**Longitudinal speed of sound and minimum direct gap for a set of crystals of space group Pmn2_1**

Values of longitudinal speed of sound and minimum direct gap for 7 crystals of space group Pmn2_1 are given below. They were calculated with the unnamed code at the r2SCAN level.

| crystal | longitudinal speed of sound (km/s) | minimum direct gap (eV) |
|---|---|---|
| CsRbPb2Cl6 | 2.6 | 3.889 |
| FeTeSe | 5.4 | 1.069 |
| OsTeSe | 5.0 | 1.198 |
| GaAlN2 | 8.8 | 3.452 |
| Al2AsP | 6.9 | 1.745 |
| LiAgCl2 | 3.1 | 2.874 |
| FeSbI | 4.4 | 0.778 |

For GaAlN2 the longitudinal speed of sound is 8.8 km/s, the highest value here. For CsRbPb2Cl6 it is 2.6 km/s, the lowest value. In this table the longitudinal speed of sound and the minimum direct gap show no clear relation.